Here we summarize PBEsol calculations in VASP 6.6.1 of the formation energy and mean nearest-neighbour distance for 20 crystals of space group P6_3mc. The mean atomic mass is included for reference and follows from the formula, not from any calculation.

| crystal | mean atomic mass (u) | formation energy (eV/atom) | mean nearest-neighbour distance (Å) |
|---|---|---|---|
| CeAgSn | 122.2 | -0.4832 | 2.91 |
| HfCuSn | 120.2 | -0.3348 | 2.67 |
| CaAuAs | 104.0 | -0.8861 | 2.74 |
| Cd3TeSe2 | 103.8 | -0.4807 | 2.67 |
| WN | 98.9 | -0.4064 | 2.16 |
| ScTaInC | 88.2 | -0.6150 | 2.40 |
| Ge3Sn | 84.1 | 0.0560 | 2.51 |
| SiPbC2 | 64.8 | 0.8239 | 1.97 |
| LiCuSb | 64.1 | -0.2778 | 2.63 |
| LiFeSe2 | 55.2 | -0.5825 | 2.46 |
| CdCu2O3 | 47.9 | -0.5774 | 1.97 |
| SrCaMg4 | 37.5 | -0.1062 | 3.29 |
| YAlCO | 36.0 | -1.7132 | 2.00 |
| MoSi2C3 | 31.4 | 0.1006 | 1.91 |
| LiCoO2 | 24.5 | -1.5716 | 1.94 |
| TiSiO4 | 23.3 | -2.9624 | 1.66 |
| VBC2 | 21.4 | 0.4188 | 1.73 |
| LiAlPF | 21.0 | -1.2747 | 2.08 |
| TiCO4 | 20.6 | -2.0581 | 1.45 |
| Mg6SiO8 | 20.1 | -2.2134 | 1.83 |

The mean nearest-neighbour distance is largest for SrCaMg4, with 3.29 Å, and smallest for TiCO4, with 1.45 Å. Crystals with a larger mean nearest-neighbour distance mostly have a higher mean atomic mass as well, though the trend is not strict.

Compare SrCaMg4 and WN. The mean nearest-neighbour distance is larger for SrCaMg4 (3.29 Å against 2.16 Å), but the mean atomic mass of SrCaMg4 is lower (37.5 u against 98.9 u), contrary to the trend. A second exception is LiAlPF against MoSi2C3: LiAlPF has the larger mean nearest-neighbour distance (2.08 Å against 1.91 Å), yet its mean atomic mass of 21.0 u is lower than the 31.4 u of MoSi2C3.